Computed Poisson's ratio and lattice parameter a for crystals of space group P31m

This brief records the Poisson's ratio and lattice parameter a calculated for 10 crystals of space group P31m. All values came from PET-OMat-S+D3(BJ) calculations run in UPET.

```
crystal,Poisson's ratio,a (Å)
Cd6Te5Se,0.36,7.90
Mg3Zn3Te5Se,0.34,7.53
Cd6TeSe2S3,0.38,7.42
Al3In3Sb2As3P,0.29,7.34
In6As5N,0.31,7.23
Al3In3SbAs3P2,0.29,7.19
Zn6P3Br2Cl,0.33,6.88
Mg3SiSn2N6,0.28,5.73
Al2Ga9InN12,0.24,5.56
Mg3Si2SnN6,0.28,5.52
```

The lattice parameter a mostly rose with the Poisson's ratio across the table. Against this, Zn6P3Br2Cl had a higher Poisson's ratio than Al3In3Sb2As3P (0.33 and 0.29), while its lattice parameter a was smaller (6.88 Å and 7.34 Å). For the 3 entries that contain selenium, the mean Poisson's ratio came to 0.36. For the others it came to 0.29. Of all entries, Cd6TeSe2S3 gave the highest Poisson's ratio (0.38) and Al2Ga9InN12 the lowest (0.24).